The table lists the birefringence and effective hole mass of 11 crystals of space group P-6m2. All values were calculated with PBEsol in VASP.

| crystal | birefringence, extraordinary less ordinary index | hole mass (mₑ) |
|---|---|---|
| Mg3SeS2 | 0.09 | 0.511 |
| Ca3SeS2 | 0.06 | 0.668 |
| Cs2Mg2I3Br3 | 0.00 | 0.694 |
| LuScAl2O6 | -0.06 | 0.873 |
| LuY2ScO6 | -0.01 | 1.035 |
| Y2AlGaO6 | -0.03 | 1.152 |
| K3IBr2 | 0.01 | 1.231 |
| Y2ScAlO6 | -0.02 | 1.406 |
| LaLuO3 | 0.28 | 1.743 |
| Ba3SeS2 | 0.07 | 1.762 |
| La2LuScO6 | 0.01 | 2.249 |

Sorting by effective hole mass does not sort the birefringence in any clear way. LaLuO3 and Ba3SeS2 have nearly the same effective hole mass, 1.743 mₑ and 1.762 mₑ. Their birefringence differs clearly: 0.28 against 0.07. Among the 3 crystals that contain aluminium, the mean birefringence is -0.04. Among the others it is 0.06. The birefringence spans from -0.06 for LuScAl2O6 to 0.28 for LaLuO3.